We computed the mean nearest-neighbour distance and work function of 10 films that contain tin with r2SCAN in VASP. The values are listed below.

| crystal | crystal structure | film | mean nearest-neighbour distance (Å) | work function (eV) |
|---|---|---|---|---|
| Si2GeSnC2(100) | I-4m2 | 5.2 Å | 2.01 | 5.077 |
| SnAs(110) | rock salt | 8.1 Å | 2.72 | 4.950 |
| Ni3Sn(111) | Cu3Au type | 4.2 Å | 2.47 | 4.693 |
| Ni3Sn4(110) | C2/m | 7.6 Å | 2.53 | 4.611 |
| Ge2Sn3(100) | P4/mbm | 4.0 Å | 2.93 | 4.602 |
| CuAuSnBi(11-20) | P3m1 | 6.5 Å | 2.68 | 4.497 |
| AuSn4(110) | Ccce | 5.7 Å | 2.78 | 4.390 |
| TiRu2Sn(110) | Heusler | 6.6 Å | 2.62 | 4.353 |
| SnSe(110) | rock salt | 6.3 Å | 2.92 | 4.123 |
| YSn3(111) | Cu3Au type | 10.7 Å | 3.15 | 3.912 |

At the two ends of the range in work function are Si2GeSnC2(100), with 5.077 eV, and YSn3(111), with 3.912 eV. Looking down the table, one sees that the work function mostly runs opposite to the mean nearest-neighbour distance: crystals with a larger mean nearest-neighbour distance usually have a smaller work function. Ge2Sn3(100) is an exception to this trend: its mean nearest-neighbour distance is larger than that of TiRu2Sn(110) (2.93 Å against 2.62 Å), yet its work function is larger (4.602 eV against 4.353 eV).